Crystals of space group Amm2: minimum direct gaps

This table contains minimum direct gaps of 14 crystals of space group Amm2. The values come from PBEsol calculations run in SIESTA. The geometries were taken from a previous relaxation with r2SCAN. Mean atomic mass is given for reference and is fixed by the formula of each crystal.

```json
[
  {"crystal": "CrMoO6", "mean atomic mass (u)": 30.5, "minimum direct gap (eV)": 2.1},
  {"crystal": "Ca2TaBiO6", "mean atomic mass (u)": 56.6, "minimum direct gap (eV)": 3.4},
  {"crystal": "AlGa3Sb4", "mean atomic mass (u)": 90.4, "minimum direct gap (eV)": 0.2},
  {"crystal": "KZr2AlO6", "mean atomic mass (u)": 34.5, "minimum direct gap (eV)": 3.6},
  {"crystal": "Al4SbP3", "mean atomic mass (u)": 40.3, "minimum direct gap (eV)": 0.4},
  {"crystal": "Ta2NbTl3B2O12", "mean atomic mass (u)": 64.1, "minimum direct gap (eV)": 2.2},
  {"crystal": "HfTiAl4O10", "mean atomic mass (u)": 30.9, "minimum direct gap (eV)": 3.3},
  {"crystal": "K3TaNb2O9", "mean atomic mass (u)": 41.9, "minimum direct gap (eV)": 2.3},
  {"crystal": "Sr2HfTiO6", "mean atomic mass (u)": 49.8, "minimum direct gap (eV)": 2.9},
  {"crystal": "KLaHf2O6", "mean atomic mass (u)": 63.1, "minimum direct gap (eV)": 3.6},
  {"crystal": "K3Ta2NbB2O12", "mean atomic mass (u)": 39.3, "minimum direct gap (eV)": 2.4},
  {"crystal": "Na3Ta2NbB2O12", "mean atomic mass (u)": 36.9, "minimum direct gap (eV)": 2.3},
  {"crystal": "Ba2HfTiO6", "mean atomic mass (u)": 59.7, "minimum direct gap (eV)": 3.0},
  {"crystal": "Ba2TaBiO6", "mean atomic mass (u)": 76.1, "minimum direct gap (eV)": 1.0}
]
```

Minimum direct gap and mean atomic mass show no consistent connection in these data. Averaged over the 4 entries that contain hafnium, the minimum direct gap is 3.2 eV, compared with 2.0 eV for the rest.